The table lists the volume per atom and density of 10 crystals that contain sulfur, as calculated with B3LYP in VASP 6.6.1. The column of mean atomic mass is taken from the formulae and does not depend on the calculations.

```
crystal            volume per atom (Å³)  mean atomic mass (u)  density (g/cm³)
EuS (rock salt)                    27.7                 92.01             5.52
WS (CsCl type)                     13.9                107.95            12.89
BaS (rock salt)                    34.7                 84.70             4.05
PbS (rock salt)                    28.1                119.63             7.07
ZnS (zinc blende)                  20.8                 48.72             3.89
CdS (rock salt)                    21.5                 72.23             5.58
CdS (wurtzite)                     26.7                 72.23             4.49
BeS (zinc blende)                  14.7                 20.54             2.33
PbS (WC type)                      28.4                119.63             6.99
ScS (rock salt)                    18.2                 38.51             3.52
```

Among the crystals listed, WS has the highest density, at 12.89 g/cm³, and BeS the lowest, at 2.33 g/cm³. Crystals with a higher density tend to have a higher mean atomic mass as well. One departure is seen for WS, whose density of 12.89 g/cm³ is higher than the 6.99 g/cm³ of PbS (WC type), while its mean atomic mass of 107.95 u is lower than the 119.63 u of PbS (WC type). More room is taken up by each atom in PbS (WC type) than in WS (28.4 Å³ against 13.9 Å³). This accounts for the lower density of PbS (WC type), even though its atoms are heavier.